### Point defects in crystals that contain aluminium: maximum atomic spin moment and density of states near the Fermi level

Below are the maximum atomic spin moment and density of states near the Fermi level of 8 point defects in crystals that contain aluminium. The calculations used r2SCAN as implemented in the unnamed code.

| crystal | crystal structure | defect | max. spin moment of an atom (μB) | DOS within 0.4 eV of the Fermi level (states/eV per atom) |
|---|---|---|---|---|
| TiAlCo2 | Heusler | Ga-doped, cell of 32 atoms | 0.8 | 0.357 |
| V3Al2WC2 | P3m1 | Mn-doped, cell of 32 atoms | 2.8 | 0.532 |
| Al4CuRu | P4/nmm | Mn-doped, cell of 24 atoms | 3.3 | 0.434 |
| Nb4Al3 | P6/mmm | Cr-doped, cell of 28 atoms | 3.6 | 0.685 |
| Al3FeCo4 | Im-3m | Co-on-Al antisite, cell of 32 atoms | 2.9 | 0.356 |
| Al5Co4Pt | P4/mmm | Co-on-Al antisite (site 3 of 3), cell of 40 atoms | 2.2 | 0.362 |
| TaAlCo2 | Heusler | close pair of Ir dopants, cell of 32 atoms | 1.3 | 0.202 |
| Mn3Al10 | P6_3/mmc | far pair of Ga dopants, cell of 26 atoms | 2.2 | 0.394 |

The maximum atomic spin moment and the density of states near the Fermi level tend to rise together: a larger maximum atomic spin moment usually comes with a higher density of states near the Fermi level. The Co-on-Al antisite in Al3FeCo4 and Mn3Al10 (far pair of Ga dopants) run counter to this tendency. The maximum atomic spin moment of the Co-on-Al antisite in Al3FeCo4 (2.9 μB) exceeds that of Mn3Al10 (far pair of Ga dopants) (2.2 μB), whereas the density of states near the Fermi level of the Co-on-Al antisite in Al3FeCo4 (0.356 states/eV per atom) is lower than that of Mn3Al10 (far pair of Ga dopants) (0.394 states/eV per atom). The density of states near the Fermi level is highest for Cr-doped Nb4Al3, at 0.685 states/eV per atom, and lowest for TaAlCo2 (close pair of Ir dopants), at 0.202 states/eV per atom.